## Notes on point defects in crystals that contain iron: density of states near the Fermi level and maximum atomic spin moment

This table lists the density of states near the Fermi level and maximum atomic spin moment of 15 point defects in crystals that contain iron. All values were calculated with LDA in VASP. The geometry of each crystal was relaxed earlier, using r2SCAN.

| crystal | crystal structure | defect | DOS within 0.4 eV of the Fermi level (states/eV per atom) | max. spin moment of an atom (μB) |
|---|---|---|---|---|
| GaFeCo2 | Heusler | Ir-doped, cell of 32 atoms | 0.76 | 2.69 |
| MnAl2FeRh4 | P4/mmm | Ag-doped, cell of 32 atoms | 0.66 | 3.50 |
| FeBO3 | R-3c | 25% Si | 0.63 | 3.87 |
| ThFe2 | cubic Laves | 25% Hf | 1.36 | 1.75 |
| Sr2FeCuSO3 | P4/nmm | 25% Y | 0.39 | 3.17 |
| Fe | bcc | W-doped, cell of 32 atoms | 0.98 | 2.37 |
| FeCo8Ni3 | P-31m | Co-on-Ni antisite (site 2 of 2), cell of 36 atoms | 1.26 | 2.34 |
| AlFe3 | Fm-3m | Ge-doped, cell of 32 atoms | 1.12 | 2.35 |
| Al3Fe5 | Im-3m | Fe vacancy (next to 8 Fe), cell of 31 atoms | 1.07 | 2.32 |
| Fe3Co5Pd2 | P3m1 | 16.7% Al | 1.35 | 2.63 |
| AlFeCo2 | Heusler | Ir-doped, cell of 32 atoms | 0.71 | 2.65 |
| Fe5SiB2 | I4/mcm | Ni-doped, cell of 32 atoms | 1.01 | 1.84 |
| FeNi3 | Cu3Au type | Hf-doped, cell of 32 atoms | 0.99 | 2.81 |
| AlFe | CsCl type | Ru-doped, cell of 32 atoms | 1.25 | 0.82 |
| GaFe3 | Cu3Au type | Sn-doped, cell of 32 atoms | 0.80 | 2.29 |

Compare the density of states near the Fermi level with the maximum atomic spin moment. On the whole, a higher density of states near the Fermi level comes with a smaller maximum atomic spin moment. Compare Fe3Co5Pd2 with 16.7% Al with Ni-doped Fe5SiB2. The density of states near the Fermi level is 1.35 states/eV per atom for Fe3Co5Pd2 with 16.7% Al and 1.01 states/eV per atom for Ni-doped Fe5SiB2. By the tendency, you would expect the opposite of what we find: the maximum atomic spin moment of Fe3Co5Pd2 with 16.7% Al is larger, 2.63 μB against 1.84 μB.